Defect formation energy, outward shift of the neighbours and maximum shift of a host atom for a set of point defects in crystals that contain tellurium

The table covers 16 point defects in crystals that contain tellurium. Their defect formation energy, outward shift of the neighbours and maximum shift of a host atom were not measured but calculated, using PET-OMat-S+D3(BJ) as implemented in UPET.

| crystal | crystal structure | defect | defect formation energy (eV) | mean outward shift of neighbours (Å) | max. shift of a host atom (Å) |
|---|---|---|---|---|---|
| MgZn2Te3 | Imm2 | Te vacancy (next to 2 Mg and 2 Zn), cell of 29 atoms | 3.079 | -0.364 | 0.9 |
| Cd3TeSeS | P3m1 | Se vacancy, −1.5% biaxial strain in the (0001) plane, cell of 23 atoms | 2.532 | -0.297 | 0.8 |
| Bi3TeSe2 | P3m1 | Se vacancy (site 3 of 4), cell of 35 atoms | 2.202 | -0.185 | 0.2 |
| BiSb3Te4Se2 | Cm | Se vacancy (next to 1 Bi and 5 Sb), cell of 29 atoms | 2.038 | -0.131 | 0.2 |
| Sb4Te5Se | C2/m | Te vacancy (site 2 of 3), cell of 29 atoms | 1.380 | -0.119 | 0.2 |
| Ga4Te2SeS | P3m1 | Se-on-Te antisite (site 3 of 4), cell of 48 atoms | -0.648 | -0.100 | 0.1 |
| Bi4Te3S3 | R3m | S-on-Te antisite (site 2 of 3), cell of 30 atoms | -0.282 | -0.078 | 0.1 |
| BiSbTe2Se | R3m | Sb vacancy (site 1 of 2), cell of 29 atoms | 1.654 | -0.053 | 0.2 |
| BiSbTe2 | P3m1 | Te-on-Bi antisite (site 1 of 3), cell of 36 atoms | 0.926 | -0.035 | 0.1 |
| Sb2TeSe2 | R3m | Sb-on-Se antisite (3-fold site), cell of 35 atoms | 0.714 | -0.032 | 0.1 |
| In4TeSe2S | R3m | S-on-In antisite (site 1 of 4), cell of 32 atoms | 1.840 | -0.028 | 0.7 |
| Bi5SbTe8Se | Cm | Te-on-Bi antisite (site 4 of 5), cell of 30 atoms | 0.823 | -0.027 | 0.1 |
| Na4Ag4Te2SeS | I4mm | Na vacancy (next to 4 Ag, 1 Se and 4 Te), cell of 23 atoms | 1.961 | -0.015 | 0.1 |
| Bi2TeSe2 | R-3m | Bi-on-Se antisite, cell of 35 atoms | 1.063 | -0.015 | 0.1 |
| Cd3HgTe4 | Pm | Cd-on-Hg antisite, cell of 32 atoms | -0.553 | -0.009 | 0.0 |
| Ga4TeSe2S | P3m1 | Ga-on-S antisite, cell of 32 atoms | 2.717 | 0.084 | 0.2 |

A larger maximum shift of a host atom tended to go with a higher defect formation energy in this table. Not every pair followed it. The Te vacancy in Sb4Te5Se had a larger maximum shift of a host atom than the Na vacancy in Na4Ag4Te2SeS (0.2 Å against 0.1 Å), but a defect formation energy of 1.380 eV, which was lower than the 1.961 eV of the Na vacancy in Na4Ag4Te2SeS.

Another exception was found for the S-on-In antisite in In4TeSe2S, which had a larger maximum shift of a host atom than the Se vacancy in Bi3TeSe2 (0.7 Å and 0.2 Å) but a defect formation energy that was lower (1.840 eV and 2.202 eV). The defect formation energy was highest for the Te vacancy in MgZn2Te3 and lowest for the Se-on-Te antisite in Ga4Te2SeS, with values of 3.079 eV and -0.648 eV. The defects were neutral, and their energies are for atoms exchanged with the pure elements.